### Calculated substitution energy and change in volume per atom of nitrogen-doped crystals

What follows is a table of substitution energy and change in volume per atom for 18 nitrogen-doped crystals, computed with SevenNet at the SevenNet-l3i5+D3(BJ) level.

| crystal | crystal structure | defect | substitution energy (eV) | change in volume (%) |
|---|---|---|---|---|
| CdO | P4_2/mnm | N-doped, cell of 32 atoms | 4.011 | -0.1 |
| MgZn3O4 | R-3m | N-doped, cell of 32 atoms | 3.766 | -0.5 |
| MgZnO2 | R-3m | N-doped, cell of 32 atoms | 4.412 | -0.2 |
| LuScSi2O7 | C2 | N-doped, cell of 33 atoms | 5.177 | 0.3 |
| SnSiO4 | Cmmm | N-doped, cell of 24 atoms | 4.591 | 0.2 |
| LaClO | P4/nmm | N-doped, cell of 24 atoms | 5.201 | 0.5 |
| SiSn3O8 | Cmmm | N-doped, cell of 24 atoms | 4.622 | 1.0 |
| Sr2ZrHfO6 | I4/m | N-doped, cell of 30 atoms | 5.175 | 0.7 |
| PbO2 | P4_2/mnm | N-doped, cell of 24 atoms | 4.189 | 1.2 |
| Y2CS | R-3m | N-doped, cell of 28 atoms | -2.805 | -0.7 |
| Ca3PbO | Pm-3m | N-doped, cell of 35 atoms | 3.486 | 0.0 |
| PtSn2S6 | P-3m1 | N-doped, cell of 36 atoms | 3.093 | -0.9 |
| BaTiO3 | R3m | N-doped, cell of 35 atoms | 4.878 | 0.1 |
| SiO2 | P3_121 | N-doped, cell of 27 atoms | 5.386 | 0.5 |
| Ta2O5 | C2/m | N-doped, cell of 28 atoms | 4.534 | 2.2 |
| Si2SnC3 | Imm2 | N-doped, cell of 30 atoms | -1.852 | -0.8 |
| La2O3 | C2/m | N-doped, −1% biaxial strain in the (11-20) plane, cell of 30 atoms | 5.080 | 0.4 |
| SiC | P6_3mc | N-doped, cell of 32 atoms | -1.086 | -0.3 |

The change in volume per atom is largest for N-doped Ta2O5, with 2.2 %, and smallest for N-doped PtSn2S6, with -0.9 %. In general, the change in volume per atom follows the substitution energy: where the substitution energy is higher, the change in volume per atom is usually larger too. Set against N-doped PbO2, N-doped LuScSi2O7 breaks the pattern: with 5.177 eV its substitution energy is higher than the 4.189 eV of N-doped PbO2, but with 0.3 % its change in volume per atom is smaller than the 1.2 % of N-doped PbO2. Averaged over the 14 crystals that contain oxygen, the change in volume per atom is 0.5 %. For the remaining crystals the mean is -0.7 %. Defect energies in this data set are for neutral defects, with atoms exchanged with the pure elements.